All maximum zone-centre phonon frequency without LO shift, shear modulus and elastic constant C12 values for the 12 crystals of space group P4_2/mnm below were calculated in MACE at the MACE-MPA-0 level.

```json
[
  {"crystal": "AlW2", "max. phonon at Γ, no LO shift (cm⁻¹)": 338, "shear modulus (GPa)": 96.67, "C12 (GPa)": 214.43},
  {"crystal": "MgCu4P2", "max. phonon at Γ, no LO shift (cm⁻¹)": 340, "shear modulus (GPa)": 33.23, "C12 (GPa)": 81.08},
  {"crystal": "Cs3PtO2", "max. phonon at Γ, no LO shift (cm⁻¹)": 516, "shear modulus (GPa)": 7.75, "C12 (GPa)": 31.28},
  {"crystal": "NbO2", "max. phonon at Γ, no LO shift (cm⁻¹)": 534, "shear modulus (GPa)": 72.56, "C12 (GPa)": 209.29},
  {"crystal": "CdBi2O6", "max. phonon at Γ, no LO shift (cm⁻¹)": 599, "shear modulus (GPa)": 44.60, "C12 (GPa)": 85.32},
  {"crystal": "Ni2TeO6", "max. phonon at Γ, no LO shift (cm⁻¹)": 639, "shear modulus (GPa)": 65.14, "C12 (GPa)": 88.18},
  {"crystal": "SnO2", "max. phonon at Γ, no LO shift (cm⁻¹)": 706, "shear modulus (GPa)": 84.55, "C12 (GPa)": 139.27},
  {"crystal": "TiO2", "max. phonon at Γ, no LO shift (cm⁻¹)": 761, "shear modulus (GPa)": 103.60, "C12 (GPa)": 166.79},
  {"crystal": "GeO2", "max. phonon at Γ, no LO shift (cm⁻¹)": 775, "shear modulus (GPa)": 129.61, "C12 (GPa)": 139.27},
  {"crystal": "MgAs2O6", "max. phonon at Γ, no LO shift (cm⁻¹)": 793, "shear modulus (GPa)": 111.85, "C12 (GPa)": 119.04},
  {"crystal": "CaTa2O6", "max. phonon at Γ, no LO shift (cm⁻¹)": 865, "shear modulus (GPa)": 80.58, "C12 (GPa)": 142.68},
  {"crystal": "MgP2O6", "max. phonon at Γ, no LO shift (cm⁻¹)": 969, "shear modulus (GPa)": 161.59, "C12 (GPa)": 125.10}
]
```

At one end of the range stands MgP2O6, whose maximum zone-centre phonon frequency without LO shift of 969 cm⁻¹ is the highest in the table, and at the other end AlW2, with 338 cm⁻¹. There is a general tendency for the maximum zone-centre phonon frequency without LO shift to be higher in crystals whose shear modulus is higher. The tendency does not hold for every pair. AlW2 has the higher shear modulus (96.67 GPa against 44.60 GPa for CdBi2O6), yet its maximum zone-centre phonon frequency without LO shift of 338 cm⁻¹ is lower than that of CdBi2O6, at 599 cm⁻¹.